# Formation energy and effective electron mass of crystals of space group P4/m that contain oxygen from calculation

For this numerical experiment the formation energy and effective electron mass of 6 crystals of space group P4/m that contain oxygen were calculated with PBEsol, using Quantum ESPRESSO, and the results are collected in the following table.

```
crystal      formation energy (eV/atom)  electron mass (mₑ)
Sr2HfPbO6                        -2.621               0.352
Li2WSnO6                         -1.963               0.396
Na2TaNbO6                        -2.637               0.417
Li2TaNbO6                        -2.617               0.446
Sr2HfTiO6                        -3.355               0.655
Sr4ZrHf3O12                      -3.461               0.658
```

At the upper end of the formation energy values stands Li2WSnO6 with -1.963 eV/atom, and at the lower end stands Sr4ZrHf3O12 with -3.461 eV/atom. Crystals with a higher formation energy tend to have a smaller effective electron mass, although the trend is not strict. One pair that departs from this trend is Li2WSnO6 and Sr2HfPbO6. Although the formation energy of Li2WSnO6 is higher (-1.963 eV/atom compared with -2.621 eV/atom), its effective electron mass of 0.396 mₑ is larger than the 0.352 mₑ found for Sr2HfPbO6. Splitting the table into the 3 crystals that contain strontium and the rest, we obtain mean formation energy values of -3.146 eV/atom and -2.406 eV/atom, respectively.